In this experiment the band gap and effective electron mass of 10 crystals of space group P-3m1 were computed with LDA, and GPAW was used for all runs. The table collects the results. The structures used here had been relaxed beforehand with a different method, rev-vdW-DF2.

```
crystal	band gap (eV)	electron mass (mₑ)
Sc2Ge2S5	0.887	0.354
WMoSe4	0.824	0.567
HfSnS4	0.790	0.432
WMoTe4	0.710	0.489
ZrSnS4	0.690	0.467
PtSnS4	0.484	0.403
Sc4PbTe7	0.408	0.795
MoTeSe	0.396	0.577
In2GeBi2S7	0.372	0.269
Sc2GeSb2Se7	0.369	0.264
```

In these data the effective electron mass does not follow the band gap in any evident way. Of all crystals in the table, Sc2Ge2S5 has the largest band gap, at 0.887 eV, and Sc2GeSb2Se7 the smallest, at 0.369 eV.